## The density and lattice parameter a of crystals of space group P4/mmm that contain platinum

Here we compare 11 crystals of space group P4/mmm that contain platinum by their density and lattice parameter a. The values are not measured but calculated, with r2SCAN+SOC in the unnamed code. The mean atomic mass follows from the formula of each crystal and is not among the calculated results.

\begin{tabular}{lrrr}
\hline
crystal & mean atomic mass (u) & density (g/cm³) & a (Å) \\
\hline
PtPbTeSe & 152.21 & 10.2 & 4.0794 \\
CdPtTeSe & 128.52 & 9.6 & 3.9465 \\
Pt4SiGe & 146.84 & 15.2 & 3.9433 \\
PtGeTeSe & 118.57 & 9.2 & 3.9064 \\
Mg2TaPt3 & 135.80 & 14.4 & 2.8885 \\
AuPt & 196.03 & 20.0 & 2.8267 \\
AgPt5 & 180.54 & 19.2 & 2.7843 \\
Pt3Ir & 194.37 & 21.5 & 2.7767 \\
Pt3Rh & 172.04 & 19.2 & 2.7634 \\
CuPt3 & 162.20 & 18.7 & 2.7502 \\
Pt3Ru & 171.58 & 19.2 & 2.7483 \\
\hline
\end{tabular}

Crystals with a higher density mostly have a smaller lattice parameter a. The tendency has exceptions. One is AuPt, which has a higher density than CuPt3 (20.0 g/cm³ against 18.7 g/cm³) but a lattice parameter a of 2.8267 Å, larger than the 2.7502 Å of CuPt3. The lattice parameter a ranges from 2.7483 Å for Pt3Ru to 4.0794 Å for PtPbTeSe. Averaged over the 3 crystals that contain selenium, the lattice parameter a is 3.9774 Å. Over the remaining crystals it is 2.9352 Å.